Take 9 crystals that contain scandium. Their minimum direct gaps, as listed below, were obtained from PBEsol calculations in Elk 10.4.9. Before these calculations, the crystal structures had been relaxed. The method for that was r2SCAN. The mean atomic mass is not a calculated result. It follows directly from the formula.

```
crystal	structure	minimum direct gap (eV)	mean atomic mass (u)
ScPdSb	half-Heusler	1.1	91.0
MgScSe2I	I-4m2	1.8	70.8
ScGa2In3N6	C2/m	1.5	51.1
YScInN3	Imm2	1.5	48.5
YSc3In2N6	Amm2	0.8	44.8
Y3ScGa2N6	C2/m	1.2	44.6
Y2Sc5InN8	C222	0.4	39.3
Y2Sc5GaN8	C222	0.3	36.5
YScAlN3	Imm2	1.0	33.8
```

In the table, MgScSe2I has the largest minimum direct gap. That value is 1.8 eV. At the other end sits Y2Sc5GaN8, with 0.3 eV. Now compare the minimum direct gap with the mean atomic mass. Crystals whose minimum direct gap is larger mostly have a higher mean atomic mass too. This is a tendency, not a strict rule. Not every pair follows this. For YScInN3, the minimum direct gap is 1.5 eV, above the 1.1 eV of ScPdSb. But the mean atomic mass of YScInN3 is 48.5 u, which is lower than the 91.0 u of ScPdSb. Here is another exception. YScAlN3 has the larger minimum direct gap, 1.0 eV against 0.4 eV for Y2Sc5InN8. Still, its mean atomic mass is lower: 33.8 u against 39.3 u. Now split the table. 6 crystals contain yttrium. Their mean minimum direct gap is 0.9 eV. The others average 1.5 eV.